Below are 8 crystals of space group Imm2 that contain bismuth with their Poisson's ratio and formation energy. All values were calculated in UPET 0.3.1 at the PET-MAD-S 1.6 level.

\begin{tabular}{lrr}
\hline
crystal & Poisson's ratio & formation energy (eV/atom) \\
\hline
GaIn2Bi3 & 0.2696 & -0.07 \\
SrLaBi & 0.2523 & -0.84 \\
Al2GaBi2P & 0.2598 & -0.14 \\
TaNbBi2 & 0.2751 & 0.35 \\
GaIn2BiSb2 & 0.2685 & -0.16 \\
RbSrBi & 0.2656 & -0.63 \\
SrCaBi & 0.1904 & -0.92 \\
BaSrBi & 0.2100 & -0.97 \\
\hline
\end{tabular}

Range of formation energy: from -0.97 eV/atom for BaSrBi up to 0.35 eV/atom for TaNbBi2. Where the formation energy is higher, the Poisson's ratio tends to be higher as well. The trend fails for Al2GaBi2P and GaIn2BiSb2. Although the formation energy of Al2GaBi2P is higher (-0.14 eV/atom, against -0.16 eV/atom), its Poisson's ratio is lower, at 0.2598 against 0.2685. Mean formation energy: -0.84 eV/atom for the 4 crystals that contain strontium, -0.01 eV/atom for the rest.